## Density and volume per atom of crystals that contain niobium

Calculations with PBE in the unnamed code gave density and volume per atom for 9 crystals that contain niobium. The results are listed below. The mean atomic mass follows directly from the formula. It was not calculated.

```
crystal   structure  density (g/cm³)  mean atomic mass (u)  volume per atom (Å³)
NbH            Pnma             7.49                    47                  10.4
Nb2MoO2      I4/mmm             7.49                    63                  13.9
NbC2         I4/mmm             4.52                    39                  14.3
NbSi           Pmma             6.39                    60                  15.7
Nb4C          F-43m             6.19                    77                  20.6
Nb2Cl3        P-3m1             4.20                    58                  23.1
Nb2MoTe6      P-3m1             6.72                   116                  28.8
Nb3W      ReO3 type             6.46                   116                  29.7
Rb2Nb        P6/mmm             3.69                    88                  39.5
```

The volume per atom is largest for Rb2Nb (39.5 Å³) and smallest for NbH (10.4 Å³). Sorted by volume per atom, the crystals show a mostly rising mean atomic mass. A crystal with a larger volume per atom usually has a higher mean atomic mass. Nb2Cl3 does not follow this. Its volume per atom is larger than that of Nb2MoO2, 23.1 Å³ against 13.9 Å³. Yet its mean atomic mass is lower: 58 u against 63 u.